For 10 crystals of space group P2/m we give the mean nearest-neighbour distance and formation energy. All values were computed with PBEsol using the unnamed code. These results say nothing about whether every crystal listed can actually be made. Some of them exist only on paper.

| crystal | mean nearest-neighbour distance (Å) | formation energy (eV/atom) |
|---|---|---|
| CaZrC4 | 1.652 | 0.074 |
| CrMoC2S2 | 2.031 | 0.455 |
| CrMoSi2S2 | 2.303 | -0.134 |
| CrMoGe2S2 | 2.352 | -0.161 |
| NbVAs2Cl2 | 2.446 | -0.642 |
| Fe5CoNi4 | 2.461 | -0.030 |
| Fe3Cu4Pd3Pt2 | 2.574 | -0.036 |
| TiNb2Re | 2.695 | -0.165 |
| CaCuAuSn2 | 2.735 | -0.433 |
| Pb2SeS | 2.981 | -0.547 |

The formation energy ranges from -0.642 eV/atom for NbVAs2Cl2 to 0.455 eV/atom for CrMoC2S2. There is a general tendency for the formation energy to decrease as the mean nearest-neighbour distance increases. TiNb2Re and NbVAs2Cl2 go against this: TiNb2Re has the larger mean nearest-neighbour distance (2.695 Å against 2.446 Å), yet its formation energy is higher (-0.165 eV/atom against -0.642 eV/atom). Compare NbVAs2Cl2 and Fe5CoNi4: the mean nearest-neighbour distance is 2.446 Å and 2.461 Å, practically the same, but the formation energy is -0.642 eV/atom and -0.030 eV/atom. Along CrMoC2S2 0.455 eV/atom, CrMoSi2S2 -0.134 eV/atom, CrMoGe2S2 -0.161 eV/atom, where one element moves down its group, the formation energy falls throughout. The 3 crystals that contain molybdenum have a mean formation energy of 0.053 eV/atom. The others average -0.254 eV/atom.